**Density of states near the Fermi level and distance to the site's neighbours across point defects in crystals that contain copper**

Below are 7 point defects in crystals that contain copper with their density of states near the Fermi level and distance to the site's neighbours, calculated with PBEsol using the unnamed code.

```
crystal	crystal structure	defect	DOS within 0.4 eV of the Fermi level (states/eV per atom)	mean distance to neighbours (Å)
HfCu2P2	P-3m1	Sc-doped, cell of 30 atoms	0.147	2.65
CuSn3O4	–	25% As, sheet	0.269	2.33
Cu	fcc	In-doped, cell of 27 atoms	0.281	2.60
KCu4S3	P4/mmm	Y-doped, cell of 32 atoms	0.321	3.50
CaCuO2	P4/mmm	N-doped, cell of 32 atoms	0.321	1.85
Cu3AsS4	I-42m	Si-doped, cell of 32 atoms	0.330	2.16
Al2Cu	I4/mcm	6.25% Cd	0.344	2.67
```

In this set, the density of states near the Fermi level and the distance to the site's neighbours seem to vary independently of each other.